**Calculated Young's modulus, linear thermal expansion coefficient at 300 K and minimum direct gap of crystals that contain potassium**

The table gives the Young's modulus, linear thermal expansion coefficient at 300 K and minimum direct gap calculated for 7 crystals that contain potassium. The calculations were performed with Quantum ESPRESSO at the PBE level.

<table>
<tr><th>crystal</th><th>Young's modulus (GPa)</th><th>linear thermal expansion at 300 K (×10⁻⁶/K)</th><th>minimum direct gap (eV)</th></tr>
<tr><td>KI (rock salt)</td><td>15</td><td>44.5</td><td>3.88</td></tr>
<tr><td>RbKCl2 (P4/mmm)</td><td>21</td><td>41.9</td><td>4.92</td></tr>
<tr><td>KCl (rock salt)</td><td>24</td><td>39.5</td><td>5.08</td></tr>
<tr><td>RbKMg2F6 (Fm-3m)</td><td>104</td><td>20.4</td><td>6.94</td></tr>
<tr><td>KMgF3 (cubic perovskite)</td><td>106</td><td>19.6</td><td>7.28</td></tr>
<tr><td>KMgH3 (cubic perovskite)</td><td>73</td><td>19.4</td><td>4.53</td></tr>
<tr><td>KZnF3 (cubic perovskite)</td><td>86</td><td>16.3</td><td>5.24</td></tr>
</table>

Among the crystals considered, KMgF3 has the highest Young's modulus, at 106 GPa, while the lowest Young's modulus, 15 GPa, is obtained for KI. A tendency for the Young's modulus to be higher in crystals whose minimum direct gap is larger can be seen in the table. This tendency does not hold for RbKCl2 and KMgH3. Although RbKCl2 has the larger minimum direct gap of the two (4.92 eV against 4.53 eV), its Young's modulus, 21 GPa, is lower than that of KMgH3, 73 GPa.